# Calculated values for sheets that contain germanium: band gap and effective hole mass

Here we turn to 6 sheets that contain germanium. Their band gap and effective hole mass, as listed in the table, come from calculations with r2SCAN performed in VASP. Geometries were taken from an earlier relaxation with PBE.

```json
[
  {"crystal": "BaGeO2", "band gap (eV)": 2.52, "hole mass (mₑ)": 1.929},
  {"crystal": "GePbO2", "band gap (eV)": 2.72, "hole mass (mₑ)": 1.832},
  {"crystal": "SrGeO2", "band gap (eV)": 2.80, "hole mass (mₑ)": 1.628},
  {"crystal": "Ge3Pb5Se8", "band gap (eV)": 1.46, "hole mass (mₑ)": 0.304},
  {"crystal": "Ge3PbSe4", "band gap (eV)": 1.42, "hole mass (mₑ)": 0.242},
  {"crystal": "GeTe", "band gap (eV)": 0.87, "hole mass (mₑ)": 0.108}
]
```

Where the effective hole mass is larger, the band gap is usually larger too. Counter to this trend, the effective hole mass of BaGeO2 (1.929 mₑ) is larger than that of SrGeO2 (1.628 mₑ), and yet the band gap of BaGeO2 (2.52 eV) is smaller than that of SrGeO2 (2.80 eV). Within this set, BaGeO2 shows the largest effective hole mass and GeTe the smallest. Averaged over the 3 crystals that contain oxygen, the effective hole mass is 1.796 mₑ, whereas the others average 0.218 mₑ.